**Calculated change in volume per atom, maximum atomic spin moment and distance to the site's neighbours of point defects in crystals that contain oxygen**

For 7 point defects in crystals that contain oxygen, the change in volume per atom, maximum atomic spin moment and distance to the site's neighbours were calculated with PBEsol using the unnamed code and are given below.

| crystal | crystal structure | defect | change in volume (%) | max. spin moment of an atom (μB) | mean distance to neighbours (Å) |
|---|---|---|---|---|---|
| YAlO3 | Pnma | Sn-doped, cell of 40 atoms | 4.9 | 0.224 | 2.15 |
| SrTiO3 | cubic perovskite | 25% Gd | 8.9 | 6.540 | 2.13 |
| Ta2O5 | Cmmm | 5% N, +0.8% biaxial strain in the (001) plane | 0.2 | 0.501 | 1.94 |
| NbBiO4 | Pnna | Ge-doped, cell of 48 atoms | -0.4 | 0.117 | 1.93 |
| Zr3TiO8 | P-43m | Nb-doped, cell of 48 atoms | 0.4 | 0.205 | 1.91 |
| BiVO4 | I4_1/a | W-doped, cell of 24 atoms | 1.7 | 0.221 | 1.82 |
| SiO2 | P4_12_12 | 12.5% C | 9.8 | 1.002 | 1.81 |

Crystals with a larger change in volume per atom tend to have a larger maximum atomic spin moment as well. An exception is formed by W-doped BiVO4 and Ta2O5 with 5% N: W-doped BiVO4 has the larger change in volume per atom (1.7 % against 0.2 %), yet its maximum atomic spin moment is smaller (0.221 μB against 0.501 μB).